Calculated lattice parameter c and lattice parameter b of crystals of space group P2/m that contain silicon

The table lists the lattice parameter c and lattice parameter b of 9 crystals of space group P2/m that contain silicon, calculated with SevenNet-0 in SevenNet. The mean atomic mass given in the table is obtained from the formula, not from the calculations.

```json
[
  {"crystal": "ZrSi3O8", "c (Å)": 8.9945, "mean atomic mass (u)": 25.29, "b (Å)": 2.800},
  {"crystal": "Mg4SiSnO8", "c (Å)": 9.3496, "mean atomic mass (u)": 26.57, "b (Å)": 2.978},
  {"crystal": "Si3SnO8", "c (Å)": 8.9012, "mean atomic mass (u)": 27.58, "b (Å)": 2.828},
  {"crystal": "SiGe2SnO8", "c (Å)": 9.0866, "mean atomic mass (u)": 35.00, "b (Å)": 2.946},
  {"crystal": "Cu4SiSnO8", "c (Å)": 10.1318, "mean atomic mass (u)": 37.78, "b (Å)": 2.879},
  {"crystal": "HfTi3Be4Si4", "c (Å)": 6.6037, "mean atomic mass (u)": 39.21, "b (Å)": 3.694},
  {"crystal": "Si3Ge", "c (Å)": 6.7800, "mean atomic mass (u)": 39.22, "b (Å)": 3.905},
  {"crystal": "Hf2SiGeO8", "c (Å)": 9.2413, "mean atomic mass (u)": 48.81, "b (Å)": 3.025},
  {"crystal": "Hf3SiO8", "c (Å)": 9.4232, "mean atomic mass (u)": 57.63, "b (Å)": 3.127}
]
```

Si3Ge has the largest lattice parameter b (3.905 Å) and ZrSi3O8 the smallest (2.800 Å). A higher mean atomic mass usually goes together with a larger lattice parameter b in this table.

One exception is Cu4SiSnO8. Its mean atomic mass is higher than that of Mg4SiSnO8 (37.78 u against 26.57 u), but its lattice parameter b, 2.879 Å, is smaller than that of Mg4SiSnO8, 2.978 Å. Of the crystals in the table, 4 contain tin. Their mean lattice parameter b is 2.908 Å, while that of the others is 3.310 Å.